Calculated defect formation energy and density of states near the Fermi level for point defects in crystals that contain arsenic

Here we compare 6 point defects in crystals that contain arsenic. We calculate their defect formation energy and density of states near the Fermi level with LDA, using VASP 6.6.1.

```
crystal      crystal structure                                                       defect  defect formation energy (eV)  DOS within 0.4 eV of the Fermi level (states/eV per atom)
ZrAs                 rock salt                            Zr interstitial, cell of 33 atoms                          5.84                                                        0.6
AlGa3Sb2As2               P3m1                   Sb vacancy (site 2 of 2), cell of 31 atoms                          2.22                                                        0.1
CuGeAs            half-Heusler                             N interstitial, cell of 25 atoms                          1.58                                                        0.3
KFe2As2                 I4/mmm                          As-on-Fe antisite, cell of 25 atoms                          1.38                                                        0.7
Ga2InSbAs2                P3m1  Ga-on-As antisite (next to 3 Ga and 1 In), cell of 24 atoms                          1.37                                                        0.2
PdAs2                     Pa-3                          Pd-on-As antisite, cell of 24 atoms                          0.99                                                        0.3
```

Of all entries, the Zr interstitial in ZrAs shows the highest defect formation energy (5.84 eV), while the Pd-on-As antisite in PdAs2 shows the lowest defect formation energy (0.99 eV). We see no clear link between the density of states near the Fermi level and the defect formation energy here.

All defects here carry no charge. We compute their energies for atoms exchanged with the pure elements.